This table holds the band gaps for 9 crystals of four elements. None of it is measured: the numbers were computed with r2SCAN, using VASP 6.6.1. We did not relax the structures again here. They come from an earlier relaxation with PBE. The mean atomic mass column is taken from the formula, not from any of the runs.

\begin{tabular}{lrr}
\hline
crystal & mean atomic mass (u) & band gap (eV) \\
\hline
Sc2GaInN4 (I-4m2) & 41.3 & 1.9 \\
Au6Pt6WMo3 (I4mm) & 176.5 & 0.0 \\
GaIn2AsP2 (P3m1) & 72.7 & 0.6 \\
Al3GaIn2N6 (Cm) & 38.7 & 1.9 \\
MnCo9PtRu (P3m1) & 73.5 & 0.0 \\
MgTa2SnO8 (Amm2) & 52.7 & 2.6 \\
HfTi2Ge3O9 (P4mm) & 42.4 & 1.8 \\
ZnHgPt2F12 (P-1) & 55.3 & 2.2 \\
NiCuAgSn (F-43m) & 87.2 & 0.0 \\
\hline
\end{tabular}

The band gap and the mean atomic mass mostly move in opposite directions here, with a few crystals out of step. Take MgTa2SnO8 (band gap 2.6 eV, mean atomic mass 52.7 u) and Al3GaIn2N6 (band gap 1.9 eV, mean atomic mass 38.7 u). The first has the larger band gap, but its mean atomic mass is higher, which goes against the trend.

Not every crystal listed here need exist outside the calculation. Calculations of this kind do not show whether they can all be made, and some exist only on paper.